Calculations with r2SCAN in VASP gave the volume per atom and density of states near the Fermi level of the 14 crystals of space group P6_3/mmc listed here. Unlike the other columns, the mean atomic mass was derived from the formula rather than calculated.

```
crystal,volume per atom (Å³),DOS within 0.2 eV of the Fermi level (states/eV per atom),mean atomic mass (u)
MgVN2,9.1,0.18,25.8
Co3Si,10.1,0.92,51.2
AlC,11.3,0.46,19.5
V2AlN,11.5,0.64,35.7
TiC,12.1,0.11,29.9
InNi2,13.7,0.65,77.4
Hf2CS,14.8,0.16,100.3
Mo3Ge,15.3,0.58,90.1
Nb2SnC,15.9,0.41,79.1
Zr2AlC,17.4,0.30,55.4
Mg2PtSn,19.4,0.19,90.6
Zr2InSi,22.4,0.54,81.3
ZnSn3,24.3,0.45,105.4
TaSn,27.3,1.09,149.8
```

Crystals with a higher mean atomic mass tended to have a larger volume per atom as well. The tendency did not hold for Hf2CS and Zr2AlC. With a higher mean atomic mass (100.3 u against 55.4 u), Hf2CS nevertheless had the smaller volume per atom of the two (14.8 Å³ against 17.4 Å³). No crystal in the table exceeded TaSn in volume per atom, which came to 27.3 Å³, and none fell below MgVN2, at 9.1 Å³.